Calculated values of bulk modulus, Debye temperature and volume per atom follow for 14 crystals of three elements. Method: MACE-MPA-0. Program: MACE 0.3.16. Mean atomic mass is taken from the formula rather than calculated.

```
crystal            bulk modulus (GPa)  elastic Debye temperature (K)  volume per atom (Å³)  mean atomic mass (u)
Ca2MgS3 (Immm)                     60                          467.0                21.549                 33.44
Sc3AlO (Pm-3m)                     91                          546.8                16.990                 35.57
Ti3MoN4 (Pmmm)                    287                          685.6                 9.644                 36.95
ZrV3N4 (Pm-3m)                    237                          587.3                 9.730                 37.51
Zr2GeO6 (P-3m1)                   218                          532.9                10.736                 39.01
Sc2InN3 (P-3m1)                   175                          628.1                12.003                 41.13
TaNb5O15 (P1)                      85                          388.0                13.529                 42.16
Ni4Si3Ge (Pm)                     157                          471.2                12.469                 48.96
AlSbP2 (Cm)                        40                          251.8                24.161                 52.67
FeSeS (Pmn2_1)                    137                          521.6                14.804                 55.63
NaTaO2 (P6_3/mmc)                 171                          514.0                10.971                 58.98
ZrHf3O8 (P2/m)                    205                          493.3                12.886                 62.89
Ta3As2P (Imm2)                    202                          416.0                16.805                120.61
Pt2IN (P-4m2)                      71                          156.4                19.288                132.77
```

The bulk modulus ranges from 40 GPa for AlSbP2 to 287 GPa for Ti3MoN4. A larger volume per atom tends to go with a lower bulk modulus, though not in every case. One exception: ZrHf3O8 has a larger volume per atom than NaTaO2, 12.886 Å³ against 10.971 Å³, but a higher bulk modulus, 205 GPa against 171 GPa. The 3 crystals that contain zirconium have a mean bulk modulus of 220 GPa. The others average 134 GPa.